The following table gives calculated values for 6 sheets that contain hydrogen. The ionisation energy, minimum direct gap and electron affinity were computed with LDA, and all runs were performed with GPAW 26.7.0. Structural relaxation had been carried out in advance with r2SCAN+D3(BJ), and the resulting geometries were used as given.

| crystal | form | ionisation energy (eV) | minimum direct gap (eV) | electron affinity (eV) |
|---|---|---|---|---|
| AlHO2 | 2 layers | 5.845 | 5.05 | 0.80 |
| CaH2O2 | 2 layers | 5.100 | 3.99 | 1.11 |
| MgH2O2 | 3 layers | 4.566 | 3.42 | 1.15 |
| ZnCdH4O4 | single layer | 4.293 | 2.19 | 2.10 |
| SnH4N2F2 | 2 layers | 6.126 | 3.40 | 2.75 |
| SiH | 3 layers | 5.123 | 2.23 | 3.06 |

Among all entries, the minimum direct gap is largest for AlHO2, with 5.05 eV, and smallest for ZnCdH4O4, with 2.19 eV. Crystals with a larger minimum direct gap tend to have a smaller electron affinity, although the relation is not strict. This does not hold for SnH4N2F2 and ZnCdH4O4. The minimum direct gap is 3.40 eV for SnH4N2F2 and 2.19 eV for ZnCdH4O4, while the electron affinity is 2.75 eV and 2.10 eV, so the electron affinity of SnH4N2F2 is larger. Although the minimum direct gap of ZnCdH4O4 (2.19 eV) is close to that of SiH (2.23 eV), their electron affinities differ markedly, at 2.10 eV and 3.06 eV.